Distance to the site's neighbours and density of states near the Fermi level across a set of point defects in crystals that contain tin

Here are 13 point defects in crystals that contain tin with their distance to the site's neighbours and density of states near the Fermi level. Every value comes from a rev-vdW-DF2 calculation in VASP.

| crystal | crystal structure | defect | mean distance to neighbours (Å) | DOS within 0.4 eV of the Fermi level (states/eV per atom) |
|---|---|---|---|---|
| CuSnO2 | P4mm | 25% Ga | 1.9298 | 0.18 |
| WSnO5 | Pmma | 10% H | 1.9538 | 0.17 |
| CuSn5O6 | P4mm | 16.7% N | 1.9553 | 0.20 |
| CuSn3O4 | P4mm | Li-doped, cell of 32 atoms | 2.0244 | 0.20 |
| SnO | P4/nmm | 25% N | 2.1770 | 0.21 |
| Ti2SnS6 | P-31m | In-doped, cell of 27 atoms | 2.6071 | 0.33 |
| WSnSe4 | P-6m2 | Nb-doped, cell of 24 atoms | 2.6368 | 0.37 |
| Sn | diamond | 12.5% Al | 2.7130 | 0.39 |
| GeSnSe4 | P2/m | Sb-doped, cell of 24 atoms | 2.7437 | 0.33 |
| Cd2Sn2Se3S | Pm | 25% Ga | 2.8688 | 0.19 |
| TaSnSe2S2 | Pm | Sb-doped, cell of 24 atoms | 2.8824 | 0.28 |
| WSnTe4 | P-6m2 | In-doped, cell of 24 atoms | 3.1214 | 0.40 |
| Pt2SnSe6 | P-3m1 | 16.7% Sb | 3.1710 | 0.37 |

Looking at distance to the site's neighbours, the range runs from 1.9298 Å for CuSnO2 with 25% Ga up to 3.1710 Å for Pt2SnSe6 with 16.7% Sb. A higher density of states near the Fermi level usually comes with a larger distance to the site's neighbours here, with some exceptions. In-doped Ti2SnS6 breaks this: its density of states near the Fermi level is higher than that of Cd2Sn2Se3S with 25% Ga, 0.33 states/eV per atom against 0.19 states/eV per atom, yet its distance to the site's neighbours is smaller, 2.6071 Å against 2.8688 Å. The same thing happens with Nb-doped WSnSe4 and Sb-doped TaSnSe2S2. Nb-doped WSnSe4 has the higher density of states near the Fermi level of the two, 0.37 states/eV per atom compared with 0.28 states/eV per atom, and still its distance to the site's neighbours of 2.6368 Å is smaller than that of Sb-doped TaSnSe2S2, which is 2.8824 Å. Averaged over the 5 crystals that contain oxygen, the distance to the site's neighbours is 2.0081 Å, against 2.8430 Å for the rest.